Table of effective electron mass, minimum direct gap and effective hole mass for crystals of space group P2/c that contain oxygen

The following table holds the effective electron mass, minimum direct gap and effective hole mass of 6 crystals of space group P2/c that contain oxygen. The values come from calculations in VASP with PBE.

```json
[
  {"crystal": "LuNbO4", "electron mass (mₑ)": 2.442, "minimum direct gap (eV)": 3.6, "hole mass (mₑ)": 1.76},
  {"crystal": "YNbO4", "electron mass (mₑ)": 1.971, "minimum direct gap (eV)": 3.8, "hole mass (mₑ)": 1.79},
  {"crystal": "LaTaO4", "electron mass (mₑ)": 1.744, "minimum direct gap (eV)": 4.1, "hole mass (mₑ)": 1.92},
  {"crystal": "TaInO4", "electron mass (mₑ)": 1.047, "minimum direct gap (eV)": 3.7, "hole mass (mₑ)": 2.12},
  {"crystal": "Cd2SO4", "electron mass (mₑ)": 0.365, "minimum direct gap (eV)": 2.4, "hole mass (mₑ)": 0.60},
  {"crystal": "SiGeO4", "electron mass (mₑ)": 0.308, "minimum direct gap (eV)": 2.9, "hole mass (mₑ)": 1.06}
]
```

The minimum direct gap ranges from 2.4 eV for Cd2SO4 to 4.1 eV for LaTaO4. In most cases, a larger effective hole mass goes with a larger minimum direct gap. The tendency does not hold for TaInO4 compared with YNbO4. Although the effective hole mass of TaInO4 is larger, at 2.12 mₑ against 1.79 mₑ, its minimum direct gap of 3.7 eV is smaller than the 3.8 eV of YNbO4.